Using Elk 10.4.9 with PBEsol, we calculated the band gaps of 14 crystals that contain caesium, and the results are collected in the table. Before the calculations, each structure was relaxed with PBE. The mean atomic mass needs no calculation beyond the formula itself.

| crystal | mean atomic mass (u) | band gap (eV) |
|---|---|---|
| CsCaCl3 (cubic perovskite) | 55.9 | 5.15 |
| CsF (rock salt) | 76.0 | 5.13 |
| CsCl (CsCl type) | 84.2 | 4.82 |
| CsCl (rock salt) | 84.2 | 4.73 |
| CsBr (rock salt) | 106.4 | 4.16 |
| Cs2ZrCl6 (Fm-3m) | 63.3 | 3.64 |
| CsTlBrF (P4mm) | 109.0 | 2.68 |
| CsNaS (P4/nmm) | 62.7 | 2.30 |
| CsAgCl2 (Cmcm) | 77.9 | 2.20 |
| CsInCl2 (Cmcm) | 79.7 | 1.90 |
| CsNaTe (P4/nmm) | 94.5 | 1.87 |
| CsTlHBr (P4mm) | 104.6 | 1.70 |
| CsCdCl3 (cubic perovskite) | 70.3 | 1.57 |
| Cs2AgAsCl6 (Fm-3m) | 66.1 | 1.19 |

- CsCaCl3 has the largest band gap in the table, at 5.15 eV, and Cs2AgAsCl6 the smallest, at 1.19 eV.
- In this set, knowing the band gap of a crystal says little about its mean atomic mass.
- For CsF 5.13 eV, CsCl (rock salt) 4.73 eV, CsBr 4.16 eV, where one element moves down its group, the band gap goes down at every step.